## Crystals that contain arsenic: elastic constant C11, estimated Vickers hardness and mean nearest-neighbour distance

What follows is a table of elastic constant C11, estimated Vickers hardness and mean nearest-neighbour distance for 6 crystals that contain arsenic, computed with PET-OMat-S in UPET.

| crystal | C11 (GPa) | estimated Vickers hardness (GPa) | mean nearest-neighbour distance (Å) |
|---|---|---|---|
| In4Sb3As (P-43m) | 53 | 3 | 2.778 |
| In6AsN5 (P31m) | 167 | 7 | 2.225 |
| Al4As3P (P-43m) | 109 | 6 | 2.435 |
| In2AsP (P3m1) | 91 | 4 | 2.610 |
| Ga6InSb4As3 (R3m) | 83 | 4 | 2.592 |
| GaIn3As4 (P-43m) | 75 | 4 | 2.583 |

For In6AsN5 the mean nearest-neighbour distance is 2.225 Å, the smallest in the set, whereas In4Sb3As reaches 2.778 Å, the largest. By and large, the estimated Vickers hardness is lower for crystals whose mean nearest-neighbour distance is larger.